## Calculated mean nearest-neighbour distance and surface energy for films with (100) faces that contain tungsten

For 12 films with (100) faces that contain tungsten we calculated the mean nearest-neighbour distance and surface energy with MACE-MPA-0 in MACE, and the table collects those values.

```
crystal        crystal structure    film  mean nearest-neighbour distance (Å)  surface energy (J/m²)
TiWO5(100)                Pmn2_1   7.6 Å                                1.818                   0.49
MnWAs(100)                P4/nmm   9.4 Å                                2.466                   1.37
WP2(100)                    C2/m  14.8 Å                                2.407                   1.61
NbWSi4(100)                 Cmmm   4.6 Å                                2.540                   1.73
VWN2(100)                   Imm2   4.2 Å                                1.991                   2.03
Co2W2BAs(100)             Pmn2_1   3.4 Å                                2.183                   2.24
WMoSi4(100)                 C2/m   7.8 Å                                2.571                   2.31
TaW(100)                    Cmmm   9.7 Å                                2.738                   3.26
WMo3C4(100)                 Imm2   4.3 Å                                2.090                   3.29
WMo2(100)                   Fmmm   4.7 Å                                2.654                   3.52
TiW4(100)                   C2/m   6.4 Å                                2.677                   3.61
WMo(100)                    Cmmm   7.9 Å                                2.679                   3.64
```

For surface energy, the two ends are WMo(100) at 3.64 J/m² and TiWO5(100) at 0.49 J/m². A crystal with a higher surface energy here usually also has a larger mean nearest-neighbour distance, though it isn't a strict rule.

If you compare WMo3C4(100) with NbWSi4(100), it goes against the trend. WMo3C4(100) has the higher surface energy (3.29 J/m² against 1.73 J/m²), and still its mean nearest-neighbour distance (2.090 Å) is smaller than that of NbWSi4(100) (2.540 Å). Take the 4 crystals that contain molybdenum. Their mean surface energy is 3.19 J/m². For the remaining crystals it's 2.04 J/m².